# Crystals of three elements: computed volumes per atom

The table below lists the volumes per atom of 12 crystals of three elements, calculated with PET-OMat-S in UPET 0.3.1. Unlike the other columns, the mean atomic mass is taken from the formula rather than from the calculations.

```
crystal            volume per atom (Å³)  mean atomic mass (u)
Al3Ga2Sb5 (Cm)                   30.152                 82.92
InTl3S4 (I422)                   27.234                107.03
YCuAs2 (P4/nmm)                  18.887                 75.57
Si3Sn3C2 (P3m1)                  18.346                 58.05
Co2NiPt3 (P-3m1)                 13.495                126.97
NiIrRu2 (P2/m)                   13.364                113.26
LuYO3 (P3m1)                     13.212                 62.37
YMnO3 (P6_3/mmc)                 12.884                 38.37
Al2Co3Mo (P4/mmm)                12.021                 54.45
MnNiO2 (P4/mmm)                  10.467                 36.41
B2AsN (Cm)                       10.337                 27.64
Ni2SiO4 (spinel)                  9.564                 29.92
```

Of all entries, Al3Ga2Sb5 has the largest volume per atom, at 30.152 Å³, while Ni2SiO4 has the smallest volume per atom, at 9.564 Å³. On the whole, mean atomic mass increases along with volume per atom: where the volume per atom is larger, the mean atomic mass is usually higher too. An exception is found for Al3Ga2Sb5 and Co2NiPt3: Al3Ga2Sb5 has the larger volume per atom of the two (30.152 Å³ against 13.495 Å³), yet its mean atomic mass is lower (82.92 u against 126.97 u). The mean volume per atom is 11.532 Å³ for the 4 crystals that contain oxygen and 17.980 Å³ for all others in the table.